## Table of band gap and effective electron mass for crystals that contain hydrogen

Listed here are 8 crystals that contain hydrogen with their band gap and effective electron mass. These are calculated values, obtained with r2SCAN+rVV10 in VASP, not measurements. The crystal structures were relaxed beforehand with r2SCAN+D3(BJ), a different method from the one used for the values here. The mean atomic mass listed here follows from the formula alone and is not an output of the calculations.

```json
[
  {"crystal": "NiH12C12N2Cl4", "structure": "P-1", "band gap (eV)": 0.75, "electron mass (mₑ)": 1.04, "mean atomic mass (u)": 12.4},
  {"crystal": "PtH12C12N2Cl4", "structure": "P-1", "band gap (eV)": 1.08, "electron mass (mₑ)": 0.91, "mean atomic mass (u)": 16.8},
  {"crystal": "PdH12C12N2Cl4", "structure": "P-1", "band gap (eV)": 1.35, "electron mass (mₑ)": 1.01, "mean atomic mass (u)": 14.0},
  {"crystal": "H4C8N", "structure": "P-1", "band gap (eV)": 1.52, "electron mass (mₑ)": 2.15, "mean atomic mass (u)": 8.8},
  {"crystal": "TeH2O4", "structure": "P2_12_12_1", "band gap (eV)": 2.27, "electron mass (mₑ)": 0.56, "mean atomic mass (u)": 27.7},
  {"crystal": "H2SeO4", "structure": "P2_12_12_1", "band gap (eV)": 4.20, "electron mass (mₑ)": 0.61, "mean atomic mass (u)": 20.7},
  {"crystal": "Mg3H4O5", "structure": "P-3m1", "band gap (eV)": 4.84, "electron mass (mₑ)": 0.45, "mean atomic mass (u)": 13.1},
  {"crystal": "H2SO4", "structure": "P2_12_12_1", "band gap (eV)": 7.01, "electron mass (mₑ)": 0.54, "mean atomic mass (u)": 14.0}
]
```

Of the crystals listed, H2SO4 has the largest band gap, at 7.01 eV, and NiH12C12N2Cl4 has the smallest band gap, at 0.75 eV. The effective electron mass and the band gap tend to run in opposite directions here. Where the effective electron mass is larger, the band gap is mostly smaller. Compare H4C8N with PtH12C12N2Cl4: the effective electron mass of H4C8N is larger (2.15 mₑ against 0.91 mₑ), while its band gap is larger (1.52 eV against 1.08 eV). This runs against the tendency. The 4 crystals that contain oxygen have a mean band gap of 4.58 eV. For the others the mean is 1.18 eV. Consider NiH12C12N2Cl4 0.75 eV, PdH12C12N2Cl4 1.35 eV, PtH12C12N2Cl4 1.08 eV. One element moves down its group while the rest stay the same, yet the band gap goes up at some steps and down at others.